Computed band gaps for a set of crystals with the half-Heusler structure

The table below lists the band gaps of 7 crystals with the half-Heusler structure, calculated with G0W0@PBEsol in VASP 6.6.1. The crystal structures were relaxed beforehand with LDA. The mean atomic mass is derived from the formula alone and is included for reference.

```
crystal  mean atomic mass (u)  band gap (eV)
HfPtSn                  164.1          1.254
HfPdSn                  134.5          0.687
ScPtSb                  120.6          0.836
ScPdSb                   91.0          0.460
PbClF                    87.2          5.152
ScNiSb                   75.1          0.634
BaClF                    63.9          8.536
```

At 8.536 eV, the band gap of BaClF is the largest in the set. At the other end, ScPdSb has a band gap of 0.460 eV. No clear trend links the band gap to the mean atomic mass across this set. The 3 crystals that contain antimony have a mean band gap of 0.643 eV, compared with 3.907 eV for the rest.